The table lists density, band gap and volume per atom for 11 crystals that contain germanium, calculated with PBEsol+U in the unnamed plane-wave code. The mean atomic mass is fixed by the chemical formula rather than computed.

| crystal | density (g/cm³) | band gap (eV) | mean atomic mass (u) | volume per atom (Å³) |
|---|---|---|---|---|
| SiGeO4 (Cmmm) | 5.3 | 3.05 | 27 | 8.62 |
| GeO2 (P4_2/mnm) | 6.1 | 1.57 | 35 | 9.43 |
| GeO2 (rutile) | 6.1 | 1.57 | 35 | 9.43 |
| MgTi2GeO6 (R3) | 4.4 | 1.78 | 29 | 10.95 |
| Sr2TiGeO6 (Fm-3m) | 5.7 | 2.99 | 39 | 11.39 |
| MgTiGeSnO6 (R3) | 5.1 | 1.20 | 36 | 11.65 |
| ZrTiGe2O8 (C222) | 4.8 | 3.10 | 34 | 11.77 |
| MgGeSn2O6 (R3) | 5.8 | 1.90 | 43 | 12.25 |
| Sr2HfGeO6 (Fm-3m) | 7.1 | 4.57 | 52 | 12.26 |
| Sr2ZrGeO6 (Fm-3m) | 5.8 | 4.30 | 44 | 12.36 |
| ZrHfTiGeO8 (P2) | 5.7 | 3.24 | 43 | 12.53 |

The volume per atom ranges from 8.62 Å³ for SiGeO4 up to 12.53 Å³ for ZrHfTiGeO8. There is a tendency for the mean atomic mass to be higher in crystals whose volume per atom is larger. An exception appears with ZrTiGe2O8 (volume per atom 11.77 Å³, mean atomic mass 34 u) and Sr2TiGeO6 (volume per atom 11.39 Å³, mean atomic mass 39 u): the crystal with the larger volume per atom, ZrTiGe2O8, has the lower mean atomic mass. The same happens for ZrHfTiGeO8 and Sr2HfGeO6. Although ZrHfTiGeO8 has the larger volume per atom of the two (12.53 Å³ for ZrHfTiGeO8, 12.26 Å³ for Sr2HfGeO6), its mean atomic mass is lower, with 43 u against 52 u for Sr2HfGeO6. Replacing one element by its heavier group neighbours, as in Sr2TiGeO6 11.39 Å³, Sr2ZrGeO6 12.36 Å³, Sr2HfGeO6 12.26 Å³, moves the volume per atom in both directions. For the 3 crystals that contain zirconium, the mean volume per atom is 12.22 Å³. For all other crystals it is 10.75 Å³.